# Survey of density and minimum direct gap across crystals of space group R-3m that contain nitrogen

For 13 crystals of space group R-3m that contain nitrogen, the density and minimum direct gap were calculated with PBE using Quantum ESPRESSO, and the results are collected in the table below.

| crystal | density (g/cm³) | minimum direct gap (eV) |
|---|---|---|
| SiGe5N8 | 6.008 | 2.126 |
| Sr2BrN | 4.472 | 2.001 |
| LiTaN2 | 7.114 | 1.916 |
| SnCN2 | 3.945 | 1.682 |
| Y3InN4 | 6.359 | 1.491 |
| Ti3Si3N8 | 4.119 | 1.474 |
| Sc2Ga2InN5 | 6.205 | 1.455 |
| Y3AlN4 | 5.505 | 1.224 |
| Sc8AlGaN10 | 4.492 | 1.162 |
| Ba2BrN | 5.106 | 1.146 |
| ZrHgN2 | 9.633 | 0.875 |
| SrZrN2 | 5.843 | 0.798 |
| LaY4N5 | 6.051 | 0.445 |

The density ranges from 3.945 g/cm³ for SnCN2 up to 9.633 g/cm³ for ZrHgN2. In this table the minimum direct gap and the density vary without any obvious connection to one another.